The following table reports calculated mean nearest-neighbour distance and surface energy for 16 films with (010) faces that contain nitrogen. The calculations were made with MACE-MPA-0, and MACE was used throughout.

| crystal | crystal structure | film | mean nearest-neighbour distance (Å) | surface energy (J/m²) |
|---|---|---|---|---|
| TiMo3N2(010) | Imm2 | 6.3 Å | 2.06 | 2.04 |
| AlGa2N3(010) | Imm2 | 19.1 Å | 1.91 | 1.59 |
| YScN2(010) | C2/m | 5.0 Å | 2.18 | 2.41 |
| ZnGeN2(010) | Pna2_1 | 9.6 Å | 1.88 | 1.58 |
| Zr2VN3(010) | Immm | 8.9 Å | 2.16 | 1.35 |
| ZrTiN2O(010) | Cc | 10.8 Å | 1.97 | 1.27 |
| Ga3AsPN(010) | Cm | 7.3 Å | 2.08 | 0.52 |
| HfTiN2(010) | Pmmn | 6.6 Å | 2.15 | 1.37 |
| ZrNb2CN2(010) | Immm | 9.0 Å | 2.17 | 1.36 |
| GeSn2N4(010) | P2_1/m | 8.3 Å | 1.91 | 1.31 |
| ScAl2GaN4(010) | Cm | 4.9 Å | 1.87 | 1.64 |
| Ta2VCN2(010) | Amm2 | 18.1 Å | 1.99 | 2.69 |
| TaNb2N3(010) | Amm2 | 5.9 Å | 2.11 | 2.46 |
| HfTi3N4(010) | C2/m | 6.1 Å | 2.03 | 2.56 |
| Hf4CN(010) | Cmmm | 7.5 Å | 2.19 | 1.96 |
| MgGeN2(010) | Pna2_1 | 16.6 Å | 1.91 | 1.81 |

At the upper end of the range in surface energy stands Ta2VCN2(010), with 2.69 J/m². At the lower end stands Ga3AsPN(010), with 0.52 J/m². The values of the mean nearest-neighbour distance and those of the surface energy vary independently of one another, as far as this table shows. The 3 crystals that contain gallium have a mean surface energy of 1.25 J/m², while the remaining crystals have a mean of 1.86 J/m². A similar mean nearest-neighbour distance, 2.18 Å for YScN2(010) and 2.17 Å for ZrNb2CN2(010), is accompanied here by a distinct difference in surface energy, 2.41 J/m² as compared with 1.36 J/m².